For 10 crystals of space group P6_3mc, the band gaps were calculated with r2SCAN+rVV10 using VASP 6.6.1. The results are given in the table. Prior to these calculations, the crystal structures were relaxed with rev-vdW-DF2. Unlike the other columns, the mean atomic mass was derived from the formula.

```
crystal	mean atomic mass (u)	band gap (eV)
SiC	20	2.57
MgIn2S4	55	0.86
In2CuS4	60	0.00
ZnIn2S4	60	0.48
MoSeS	69	0.88
HfSeS	97	0.31
WSeS	98	1.02
ReSeS	99	0.00
MoTeSe	101	0.76
WTeSe	130	0.90
```

Sorting the crystals by mean atomic mass does not produce any clear ordering in band gap. For the 7 crystals that contain sulfur, the mean band gap is 0.51 eV. For the remaining crystals it is 1.41 eV.